Below, layer spacing, mean nearest-neighbour distance and ionisation energy for 8 sheets that contain antimony. All of it was calculated in VASP at the r2SCAN+D3(BJ) level.

| crystal | form | layer spacing (Å) | mean nearest-neighbour distance (Å) | ionisation energy (eV) |
|---|---|---|---|---|
| SbBr3 | 2 layers | 6.43 | 2.60 | 7.0 |
| Sb2Se3 | 3 layers | 9.66 | 2.83 | 5.3 |
| Sb2Te2Se | 2 layers | 10.10 | 2.95 | 5.0 |
| BiSb3Te3Se3 | 2 layers | 10.13 | 2.89 | 5.1 |
| BiSbTe2Se | 2 layers | 10.26 | 2.96 | 5.1 |
| Sb2Te3 | 3 layers | 10.35 | 3.03 | 4.7 |
| Bi2Sb2Te5Se | 3 layers | 10.36 | 3.02 | 5.0 |
| BiSbTeSe2 | turned 180°, Se over Se | 10.91 | 2.90 | 5.7 |

A larger mean nearest-neighbour distance usually comes with a lower ionisation energy here, with some exceptions. BiSbTe2Se breaks this: its mean nearest-neighbour distance is larger than that of Sb2Te2Se, 2.96 Å against 2.95 Å, yet its ionisation energy is higher, 5.1 eV against 5.0 eV.